Calculated band gaps of crystals of space group R3m

For 16 crystals of space group R3m, the band gaps were computed with LDA using Elk, and the results are given in the table. Structural relaxation preceded the calculations and was carried out with PBEsol. Values of the mean atomic mass come from the chemical formula alone and are not outputs of the calculations.

| crystal | mean atomic mass (u) | band gap (eV) |
|---|---|---|
| Al2O3 | 20 | 4.1 |
| ZnAlPS | 39 | 1.9 |
| ZnGaPS | 50 | 1.6 |
| GaAlP2 | 40 | 1.4 |
| CsGeCl3 | 62 | 1.2 |
| CdZnS2 | 60 | 1.1 |
| GaAlAs2 | 62 | 0.7 |
| ZnInPS | 61 | 0.6 |
| SiPbC2 | 65 | 0.6 |
| GaAlSb2 | 85 | 0.2 |
| WSiC2 | 59 | 0.0 |
| CdPbTeSe | 132 | 0.0 |
| ZnCdTeSe | 96 | 0.0 |
| ZnCdO2 | 52 | 0.0 |
| ZnHgTeSe | 118 | 0.0 |
| TlBAsP | 80 | 0.0 |

Along GaAlP2 1.4 eV, GaAlAs2 0.7 eV, GaAlSb2 0.2 eV, where a single element is exchanged for the one below it in the periodic table, every step brings a decrease in band gap. A higher mean atomic mass tends to go with a smaller band gap, although the relation is not strict. The tendency does not hold for SiPbC2 and WSiC2: SiPbC2 has the higher mean atomic mass of the two, 65 u against 59 u, but its band gap, 0.6 eV, is larger than that of WSiC2, 0.0 eV. A further exception is CsGeCl3, whose mean atomic mass of 62 u is higher than the 52 u of ZnCdO2, yet whose band gap of 1.2 eV is larger than that of ZnCdO2 (0.0 eV). The 5 crystals that contain aluminium have a mean band gap of 1.7 eV, compared with 0.5 eV for the rest.

From calculations alone, it cannot be told whether all of these crystals can be made, and a number of them exist only on paper.